Computed volume per atom, formation energy and density in crystals that contain antimony

For 12 crystals that contain antimony I calculated the volume per atom, formation energy and density with PBE, using VASP 6.6.1, and the following table sets out the results.

| crystal | volume per atom (Å³) | formation energy (eV/atom) | density (g/cm³) |
|---|---|---|---|
| MgRuSb2 (R3m) | 25.3 | 0.27 | 6.064 |
| Fe2CuAuSb2 (P-4m2) | 17.1 | 0.19 | 9.969 |
| AlIn5Sb6 (Immm) | 27.5 | 0.08 | 6.689 |
| Re2SbS2 (P2_1/m) | 18.8 | −0.11 | 9.843 |
| AlGa2InSb4 (Pm) | 31.7 | −0.14 | 5.038 |
| Sb4Te5Se (C2/m) | 33.4 | −0.15 | 5.991 |
| AlGa3Sb3P (P3m1) | 27.8 | −0.16 | 4.729 |
| In5SbAs2P2 (Imm2) | 29.5 | −0.20 | 5.103 |
| Ag3Bi2SbSe6 (P-3m1) | 24.9 | −0.24 | 7.446 |
| Na3BiSbCl9 (P3m1) | 35.9 | −1.25 | 2.376 |
| BSbO3 (P2_1/m) | 14.7 | −1.81 | 4.074 |
| Ca2FeSbO6 (P4/mmm) | 12.3 | −1.98 | 4.768 |

As a rough rule, the higher the formation energy, the higher the density, with some exceptions. Compare AlGa2InSb4 and Ag3Bi2SbSe6. The formation energy is −0.14 eV/atom for AlGa2InSb4 and −0.24 eV/atom for Ag3Bi2SbSe6, the density 5.038 g/cm³ and 7.446 g/cm³. Here the crystal with the higher formation energy has the lower density, contrary to the trend. Likewise, MgRuSb2 has a higher formation energy than Re2SbS2, at 0.27 eV/atom compared with −0.11 eV/atom, while its density, 6.064 g/cm³, is lower than that of Re2SbS2, which is 9.843 g/cm³.